Crystals of space group Fm-3m: computed mean nearest-neighbour distance and density

We calculated the mean nearest-neighbour distance and density of 13 crystals of space group Fm-3m. The method was AM05, and the program was VASP. The results are in the table.

| crystal | mean nearest-neighbour distance (Å) | density (g/cm³) |
|---|---|---|
| LiPt7 | 2.733 | 19.73 |
| NiCu7 | 2.510 | 9.35 |
| PbAsO3 | 2.081 | 8.84 |
| ZrSnPb2O6 | 2.216 | 8.65 |
| AlInFe6C2 | 2.036 | 7.82 |
| Ba2ZnWO6 | 2.137 | 7.74 |
| TiTaGe2O6 | 2.113 | 6.49 |
| ThGa12 | 2.452 | 6.25 |
| Ba2ZrTiO6 | 2.174 | 6.23 |
| ScTaGe2O6 | 2.139 | 6.10 |
| CaAsO3 | 2.046 | 4.63 |
| Ca6SnBiN2 | 2.629 | 4.32 |
| Ca6SiBiN2 | 2.601 | 3.79 |

The highest density belonged to LiPt7. It came to 19.73 g/cm³. The lowest belonged to Ca6SiBiN2, at 3.79 g/cm³. Knowing the density did not help to predict the mean nearest-neighbour distance here. The two were not clearly related. Among the crystals that contain calcium, 3 in all, the density averaged 4.25 g/cm³. The remaining crystals averaged 8.72 g/cm³.